Crystals that contain niobium compared by Poisson's ratio, density of states near the Fermi level, elastic constant C13 and volume per atom

Here we give calculated Poisson's ratio, density of states near the Fermi level, elastic constant C13 and volume per atom for 9 crystals that contain niobium. All values come from PBEsol runs in VASP 6.6.1.

| crystal | structure | Poisson's ratio | DOS within 0.2 eV of the Fermi level (states/eV per atom) | C13 (GPa) | volume per atom (Å³) |
|---|---|---|---|---|---|
| Nb2Ge | CdI2 type | 0.38 | 0.57 | 140 | 17.8 |
| Nb3AlRu2 | P4/mmm | 0.33 | 0.78 | 145 | 15.9 |
| NbPtIrRu | P4mm | 0.32 | 0.74 | 202 | 14.9 |
| Zr2Nb2CN | P4mm | 0.31 | 0.69 | 120 | 14.8 |
| Ta4NbC5 | P-6m2 | 0.30 | 0.79 | 153 | 11.3 |
| Nb6CN2 | P-31m | 0.30 | 0.36 | 190 | 13.4 |
| BaNaNb2O6 | P4/mmm | 0.26 | 0.17 | 88 | 12.9 |
| NbRhIr2 | P4/mmm | 0.24 | 0.42 | 232 | 14.5 |
| Nb2WCN2 | P3m1 | 0.23 | 0.20 | 160 | 10.6 |

The highest Poisson's ratio in the table belongs to Nb2Ge (0.38), the lowest to Nb2WCN2 (0.23). As the volume per atom rises, the Poisson's ratio mostly rises too, though not in every case. Despite a volume per atom of 14.5 Å³, larger than the 11.3 Å³ of Ta4NbC5, NbRhIr2 has a Poisson's ratio of 0.24, which is lower than the 0.30 of Ta4NbC5. As with all such calculations, it remains open whether all of these crystals can be made. Several exist only on paper.